We ran r2SCAN calculations in the unnamed plane-wave code on 10 films that contain molybdenum, and the table shows the resulting density of states near the Fermi level and work function. Before these calculations, all structures were relaxed with PBEsol.

| crystal | crystal structure | film | DOS within 0.2 eV of the Fermi level (states/eV per atom) | work function (eV) |
|---|---|---|---|---|
| WMo4C5(010) | Amm2 | 7.2 Å | 0.407 | 4.25 |
| W2MoSi5Ge(010) | Cm | 9.1 Å | 0.471 | 4.31 |
| ReMoTe2S2(110) | Imm2 | 5.0 Å | 0.482 | 4.78 |
| Mo3P2C(10-10) | R32 | 6.2 Å | 0.589 | 4.37 |
| W6Mo(110) | C2/m | 13.0 Å | 0.609 | 4.57 |
| Mo5As4(110) | I4/m | 6.8 Å | 0.773 | 4.22 |
| WMo2(010) | C2/m | 6.6 Å | 0.898 | 4.79 |
| Ta5Nb2W5Mo3(100) | – | 8 Å, Nb at the surface | 1.013 | 3.96 |
| TiNi2Pt2Mo(010) | Cm | 4.1 Å | 1.082 | 4.55 |
| TiMo(100) | Cmmm | 9.4 Å | 1.209 | 3.66 |

The density of states near the Fermi level ranges from 0.407 states/eV per atom for WMo4C5(010) up to 1.209 states/eV per atom for TiMo(100). We could not find any clear connection between the work function and the density of states near the Fermi level in these crystals. A similar work function does not guarantee a similar density of states near the Fermi level, as W6Mo(110) and TiNi2Pt2Mo(010) show. Their work function values are 4.57 eV and 4.55 eV, but their density of states near the Fermi level values are 0.609 states/eV per atom and 1.082 states/eV per atom.